The table lists the density of states near the Fermi level and work function of 14 films with (0001) faces. We calculate all values with r2SCAN in VASP. Before these calculations, we relax the crystal structures with PBE.

```
crystal,crystal structure,film,DOS within 0.2 eV of the Fermi level (states/eV per atom),work function (eV)
Lu(0001),–,"11 Å, Lu at the surface",2.296,3.452
LuHf(0001),–,"11 Å, Hf at the surface",2.186,4.047
NbCo3(0001),P6_3/mmc,8.3 Å,1.565,5.040
Ir(0001),hcp,15.6 Å,1.262,5.639
Ti(0001),hcp,18.6 Å,1.252,4.548
Zr(0001),–,"8 Å, Zr at the surface",1.175,3.358
Ru3Re(0001),P6_3/mmc,8.7 Å,1.163,4.955
RuMo(0001),–,"9 Å, Mo at the surface",0.856,5.037
NbGe2(0001),P6_222,9.1 Å,0.827,4.292
In(0001),–,"14 Å, In at the surface",0.545,3.966
Ga2InAu2(0001),P6_3/mmc,6.6 Å,0.381,4.178
In3Ni2(0001),P-3m1,16.1 Å,0.369,4.300
Al3Ni2(0001),P-3m1,9.8 Å,0.228,4.122
HfPd3(0001),P6_3/mmc,20.9 Å,0.139,4.829
```

Sorting the crystals by work function does not bring the density of states near the Fermi level into any clear order. Ir(0001) has the largest work function in the table (5.639 eV), and Zr(0001) has the smallest work function (3.358 eV). The work function is almost the same for LuHf(0001) (4.047 eV) and Al3Ni2(0001) (4.122 eV). Their densities of states near the Fermi level, 2.186 states/eV per atom and 0.228 states/eV per atom, are clearly different.